For 6 point defects in crystals that contain sulfur, the gap between filled and empty levels and maximum atomic spin moment were obtained from PBEsol calculations carried out in VASP, and the results are compiled below.

```json
[
  {"crystal": "Fe2S3O12", "crystal structure": "R-3", "defect": "Al-doped, cell of 34 atoms", "gap between filled and empty levels (eV)": 0.955, "max. spin moment of an atom (μB)": 4.046},
  {"crystal": "MnS", "crystal structure": "R-3m", "defect": "Ga-doped, cell of 28 atoms", "gap between filled and empty levels (eV)": 0.272, "max. spin moment of an atom (μB)": 4.036},
  {"crystal": "Ga2TeS2", "crystal structure": "I4_1md", "defect": "Ga-on-Te antisite, cell of 30 atoms", "gap between filled and empty levels (eV)": 0.081, "max. spin moment of an atom (μB)": 0.237},
  {"crystal": "K2MnS2", "crystal structure": "Ibam", "defect": "12.5% Ba", "gap between filled and empty levels (eV)": 0.024, "max. spin moment of an atom (μB)": 4.018},
  {"crystal": "TiNiBi2S6", "crystal structure": "R3", "defect": "Pb-doped, cell of 40 atoms", "gap between filled and empty levels (eV)": 0.000, "max. spin moment of an atom (μB)": 1.006},
  {"crystal": "PbS", "crystal structure": "rock salt", "defect": "Pb interstitial, cell of 33 atoms", "gap between filled and empty levels (eV)": 0.000, "max. spin moment of an atom (μB)": 0.002}
]
```

Similar maximum atomic spin moments are obtained for Al-doped Fe2S3O12 and K2MnS2 with 12.5% Ba (4.046 μB against 4.018 μB), whereas their gaps between filled and empty levels are clearly distinct (0.955 eV against 0.024 eV). As a general tendency, crystals whose maximum atomic spin moment is larger also have a larger gap between filled and empty levels. An exception is provided by K2MnS2 with 12.5% Ba and the Ga-on-Te antisite in Ga2TeS2: K2MnS2 with 12.5% Ba has the larger maximum atomic spin moment (4.018 μB against 0.237 μB), yet its gap between filled and empty levels is smaller (0.024 eV against 0.081 eV).